For 12 point defects in crystals that contain aluminium, we calculated the maximum shift of a host atom and defect formation energy with SevenNet-l3i5, using SevenNet. The results are collected in the table that follows.

| crystal | crystal structure | defect | max. shift of a host atom (Å) | defect formation energy (eV) |
|---|---|---|---|---|
| Sc6AlGaC2 | P4/mmm | Ga interstitial, cell of 31 atoms | 1.1 | 1.552 |
| Al3In2Sb4As | R3m | Sb-on-Al antisite (site 1 of 3), cell of 30 atoms | 0.3 | 1.378 |
| AlGaIn2N4 | I-4 | N vacancy, cell of 31 atoms | 0.3 | 2.920 |
| GaAl3N4 | P3m1 | Al vacancy (site 1 of 3), +3% biaxial strain in the (0001) plane, cell of 31 atoms | 0.3 | 8.920 |
| AlGaIn2O6 | R3 | In-on-Al antisite, cell of 40 atoms | 0.2 | 4.030 |
| Al3GaO6 | R3 | Ga vacancy, cell of 39 atoms | 0.2 | 8.333 |
| AlIn2P3 | P3m1 | P vacancy (next to 4 In), cell of 23 atoms | 0.2 | 2.018 |
| AlCu3 | Fm-3m | Cu vacancy (next to 4 Al and 4 Cu), cell of 31 atoms | 0.2 | 0.344 |
| Sc3Al3GaIn4BN12 | P3 | Li interstitial, cell of 25 atoms | 0.2 | 0.215 |
| AlF3 | R-3c | F interstitial, cell of 33 atoms | 0.1 | 6.242 |
| Al3Ga2Sb4As | R3m | Ga interstitial, cell of 31 atoms | 0.1 | 1.310 |
| Al2GaIn3N6 | P3m1 | Ga-on-Al antisite (site 1 of 2), cell of 36 atoms | 0.1 | 1.566 |

In this table, the maximum shift of a host atom and the defect formation energy show no clear relation to each other. The defect formation energy ranges from 0.215 eV for the Li interstitial in Sc3Al3GaIn4BN12 up to 8.920 eV for the Al vacancy in GaAl3N4.